Listed below are 6 crystals of the WC type that contain silver together with their volume per atom, lattice parameter c and density, as calculated in Quantum ESPRESSO 7.5 at the PBEsol level.

| crystal | volume per atom (Å³) | c (Å) | density (g/cm³) |
|---|---|---|---|
| AlAg | 16.21 | 4.334 | 6.909 |
| NiAg | 13.63 | 4.366 | 10.147 |
| CoAg | 13.78 | 4.479 | 10.053 |
| InAg | 19.82 | 4.564 | 9.327 |
| AgAu | 16.82 | 4.730 | 15.047 |
| AgPt | 15.65 | 4.754 | 16.071 |

Of the crystals listed, AgPt has the largest lattice parameter c (4.754 Å) and AlAg the smallest (4.334 Å). The lattice parameter c and the density tend to rise together: a larger lattice parameter c mostly goes with a higher density. Compare InAg with NiAg. The lattice parameter c is 4.564 Å for InAg and 4.366 Å for NiAg, so InAg has the larger lattice parameter c, but its density is lower: 9.327 g/cm³ against 10.147 g/cm³.